**Calculated volume per atom and shear modulus of crystals of four elements**

We calculated the volume per atom and shear modulus of 15 crystals of four elements with MACE-MPA-0+D3(BJ) in MACE. The table collects the results.

| crystal | structure | volume per atom (Å³) | shear modulus (GPa) |
|---|---|---|---|
| Sc2TaNbO8 | Cm | 13.92 | 52.4 |
| Mg2ZnCdO4 | R3m | 10.45 | 77.0 |
| ScAlB2N4 | P-42m | 8.77 | 86.9 |
| Y2GaInSe6 | P-6m2 | 27.19 | 11.8 |
| Zn2Ga3InO8 | Cm | 11.42 | 54.8 |
| MgAg2GeS4 | Ama2 | 22.01 | 12.8 |
| YSc3AlN5 | R3m | 11.25 | 143.9 |
| KNa5Sb2O8 | P2 | 12.89 | 38.7 |
| SrSc2TiO6 | Imm2 | 12.47 | 44.2 |
| GePbCO | P3m1 | 15.74 | 27.3 |
| Ge2SnS2O4 | P1 | 17.58 | 17.9 |
| Sr6GeSnO2 | Pmma | 25.67 | 40.5 |
| Ga3SbAsP | Cm | 23.77 | 35.1 |
| Zn4CdHgS6 | Pm | 21.38 | 23.1 |
| Al6Sb2As3P | Cm | 23.93 | 32.9 |

In general, the volume per atom is smaller for crystals whose shear modulus is higher. Compared with Ge2SnS2O4, Sr6GeSnO2 has the higher shear modulus (40.5 GPa against 17.9 GPa), yet its volume per atom is larger, at 25.67 Å³ against 17.58 Å³. The 3 crystals that contain aluminium have a mean shear modulus of 87.9 GPa, the others one of 36.3 GPa.